We calculate mean nearest-neighbour distance and density for 10 crystals that contain molybdenum with HSE12s, using the unnamed code, and list them below. The calculations do not produce the mean atomic mass. The formula determines it.

| crystal | structure | mean atomic mass (u) | mean nearest-neighbour distance (Å) | density (g/cm³) |
|---|---|---|---|---|
| TiMoSi4 | F222 | 42.7 | 2.487 | 5.3 |
| TiMo3N4 | P-3m1 | 49.0 | 2.129 | 8.5 |
| NbMo2Si6 | C222 | 50.4 | 2.530 | 6.2 |
| MoSi2 | I4/mmm | 50.7 | 2.562 | 6.4 |
| WMo3N4 | P-3m1 | 66.0 | 2.135 | 11.3 |
| Ni2Mo | Immm | 71.1 | 2.499 | 10.0 |
| NbMoAs4 | P2/m | 81.4 | 2.552 | 7.9 |
| RuMoGe | P-6m2 | 89.9 | 2.542 | 10.6 |
| NbMo2 | cubic Laves | 94.9 | 2.761 | 9.4 |
| InMo3 | P4/mmm | 100.7 | 2.711 | 9.9 |

At the top in mean nearest-neighbour distance stands NbMo2 with 2.761 Å, at the bottom TiMo3N4 with 2.129 Å. Crystals with a larger mean nearest-neighbour distance tend to have a higher mean atomic mass as well. Not every pair follows the rule. The mean nearest-neighbour distance of NbMo2Si6 is larger than that of WMo3N4, 2.530 Å against 2.135 Å, yet its mean atomic mass, 50.4 u, is lower than that of WMo3N4, 66.0 u. The crystals NbMo2Si6 and RuMoGe have nearly the same mean nearest-neighbour distance, 2.530 Å and 2.542 Å, but clearly different mean atomic masses, 50.4 u and 89.9 u.